This entry covers 7 crystals that contain palladium. Their elastic constants C12 were calculated with PBEsol, using GPAW. The mean atomic mass needs no calculation. The formula fixes it.

```json
[
  {"crystal": "AlPd", "structure": "CsCl type", "C12 (GPa)": 152, "mean atomic mass (u)": 66.70},
  {"crystal": "ScPdSb", "structure": "half-Heusler", "C12 (GPa)": 85, "mean atomic mass (u)": 91.05},
  {"crystal": "ScPd3", "structure": "Cu3Au type", "C12 (GPa)": 139, "mean atomic mass (u)": 91.05},
  {"crystal": "FePd3", "structure": "Cu3Au type", "C12 (GPa)": 168, "mean atomic mass (u)": 93.78},
  {"crystal": "LiPd7", "structure": "Fm-3m", "C12 (GPa)": 157, "mean atomic mass (u)": 93.99},
  {"crystal": "YPd3", "structure": "Cu3Au type", "C12 (GPa)": 117, "mean atomic mass (u)": 102.04},
  {"crystal": "LaPd3", "structure": "Cu3Au type", "C12 (GPa)": 98, "mean atomic mass (u)": 114.54}
]
```

The highest elastic constant C12 here is 168 GPa, for FePd3. The lowest is 85 GPa, for ScPdSb. No clear link between mean atomic mass and elastic constant C12 appears here. ScPd3 139 GPa, YPd3 117 GPa, LaPd3 98 GPa: one element is replaced by the one below it in the same group. The elastic constant C12 goes down every time.